Below are minimum direct gaps of 13 crystals that contain magnesium. None of the values is measured. They were computed in VASP with LAK. The geometries are r2SCAN-relaxed. The mean atomic mass column needs no calculation. The formula alone fixes it.

| crystal | structure | minimum direct gap (eV) | mean atomic mass (u) |
|---|---|---|---|
| MgHg2Te3 | I-4m2 | 0.5 | 134.7 |
| Mg2Cd2Te3Se | Cm | 2.0 | 91.9 |
| SrMg2Sb2 | P-3m1 | 2.2 | 76.0 |
| La2MgTiO6 | P4/mmm | 2.5 | 44.6 |
| Mg2Ge | antifluorite | 2.1 | 40.4 |
| MgBe2As2 | P-3m1 | 3.1 | 38.4 |
| MgZn7O8 | Cm | 1.8 | 38.1 |
| Sr2MgGe2O7 | P-42_1m | 4.5 | 38.1 |
| Y2MgO4 | I4/mmm | 3.8 | 38.0 |
| MgZnO2 | R-3m | 4.0 | 30.4 |
| Mg2ZrTiO6 | I4mm | 3.7 | 28.4 |
| MgZn3C4N8 | R-3m | 3.3 | 23.8 |
| MgC2 | I4/mmm | 4.1 | 16.1 |

- The trend is negative. A larger minimum direct gap usually comes with a lower mean atomic mass.
- Not every pair fits. For Sr2MgGe2O7, the minimum direct gap is 4.5 eV, larger than the 3.3 eV of MgZn3C4N8. Its mean atomic mass of 38.1 u is higher than the 23.8 u of MgZn3C4N8.
- No crystal here exceeds Sr2MgGe2O7 in minimum direct gap, at 4.5 eV. None falls below MgHg2Te3, at 0.5 eV.